**Point defects in crystals that contain zinc: maximum gap near the Fermi level, distance to the site's neighbours and change in volume per atom**

Below, 13 point defects in crystals that contain zinc are compared by their maximum gap near the Fermi level, distance to the site's neighbours and change in volume per atom. Every entry is a calculated result, obtained with PBE in VASP.

| crystal | crystal structure | defect | max. gap near the Fermi level (eV) | mean distance to neighbours (Å) | change in volume (%) |
|---|---|---|---|---|---|
| MgZn4O5 | R3m | 6.25% Al | 0.9 | 1.82 | -0.218 |
| ZnO | zinc blende | Ga-doped, cell of 32 atoms | 0.5 | 1.91 | 0.640 |
| MgZnO2 | R3m | Ni-doped, cell of 28 atoms | 0.6 | 2.00 | -0.297 |
| Mg6ZnO7 | R-3m | 4.76% N | 2.6 | 2.16 | 0.719 |
| Cs2ZnBr4 | Pnma | Cl-doped, cell of 28 atoms | 3.8 | 2.29 | -0.658 |
| ZnIn2Se4 | I-42m | 10% Si | 0.8 | 2.34 | -0.731 |
| ZnCdSeS | Pmm2 | 12.5% Al, +2% biaxial strain in the (010) plane | 0.9 | 2.39 | 0.638 |
| MgZnSe2 | P-4m2 | 12.5% Fe | 0.9 | 2.47 | -0.997 |
| Zn4Te2SeS | Amm2 | 12.5% Cu | 0.5 | 2.50 | -1.772 |
| ZnCdSe2 | P3m1 | Al-doped, cell of 32 atoms | 0.5 | 2.50 | 1.470 |
| ZnS | P6_3mc | 6.25% Cl, +2.4% biaxial strain in the (0001) plane | 1.8 | 2.61 | 1.035 |
| ZnTe | I-4m2 | 6.25% I, −1.2% biaxial strain in the (001) plane | 1.0 | 2.89 | 1.541 |
| ZnCdTe2 | Pmm2 | 8.33% Cl | 0.7 | 3.04 | 2.521 |

The maximum gap near the Fermi level and the change in volume per atom appear to vary independently of each other within this set.